# Calculated shortest interatomic distance and band gap for crystals of space group P4/nmm

The shortest interatomic distance and band gap of 8 crystals of space group P4/nmm were computed at the PBEsol level with the unnamed code. The table below collects the results. The mean atomic mass followed from the formula and was not part of the calculated results.

| crystal | shortest distance (Å) | band gap (eV) | mean atomic mass (u) |
|---|---|---|---|
| LaN | 2.558 | 0.00 | 76.5 |
| MnGaGe | 2.479 | 0.00 | 65.8 |
| Fe2As | 2.354 | 0.00 | 62.2 |
| LaOF | 2.375 | 4.61 | 58.0 |
| WO3 | 1.755 | 0.57 | 58.0 |
| MnAlGe | 2.498 | 0.00 | 51.5 |
| YOF | 2.224 | 5.03 | 41.3 |
| ScOF | 2.077 | 4.43 | 26.7 |

As a tendency, the mean atomic mass was lower for crystals with a larger band gap. LaOF and MnAlGe did not follow this tendency. LaOF had the larger band gap of the two (4.61 eV against 0.00 eV), but its mean atomic mass of 58.0 u was higher than the 51.5 u of MnAlGe.

For ScOF 4.43 eV, YOF 5.03 eV, LaOF 4.61 eV, in which one element moved down its group, the band gap did not follow a single direction. The 3 crystals that contain fluorine had a mean band gap of 4.69 eV, the others one of 0.11 eV.